This table contains 19 crystals of space group Pm-3m together with their volume per atom, bulk modulus and density. None of the values were taken from elsewhere, since I calculated all of them with PET-MAD-S 1.6 in UPET 0.3.1.

```
crystal	volume per atom (Å³)	bulk modulus (GPa)	density (g/cm³)
Al3InN4	9.514	254.46	5.49
Ti4BN3	9.955	252.21	5.09
Ti3TaC4	10.473	246.54	7.38
NbW3C4	10.562	319.88	13.61
Ta3WC4	10.882	284.76	14.78
TaNb3C4	11.282	222.42	9.34
In4CN3	12.879	174.47	8.27
Na4H3F	12.995	27.35	1.82
Na4BrF3	16.782	34.78	2.83
BaSr3F8	17.077	69.03	4.47
Ga3AlAs4	18.729	83.27	5.94
Ge	19.132	71.44	6.30
CsK3F4	21.391	32.61	3.17
La4Mg3InAg8	23.540	58.89	7.08
CsRb3F4	23.654	27.51	4.08
Ge4Te3S	25.135	54.92	5.83
Ca3GeSe4	25.511	51.52	4.14
Y4PTe3	27.623	65.70	5.78
Sn4TeSe3	28.788	45.57	6.05
```

At the top of the range for bulk modulus is NbW3C4 with 319.88 GPa, and at the bottom is Na4H3F with 27.35 GPa. As far as I can see, the bulk modulus tends to be higher where the density is higher, with some exceptions.

An example that breaks the pattern is La4Mg3InAg8 compared with Ti4BN3. Its density (7.08 g/cm³) is higher than that of Ti4BN3 (5.09 g/cm³), and still its bulk modulus (58.89 GPa) is lower than the 252.21 GPa of Ti4BN3. Averaged over the 5 crystals that contain carbon, the bulk modulus is 249.61 GPa. For the remaining crystals the average is 80.66 GPa.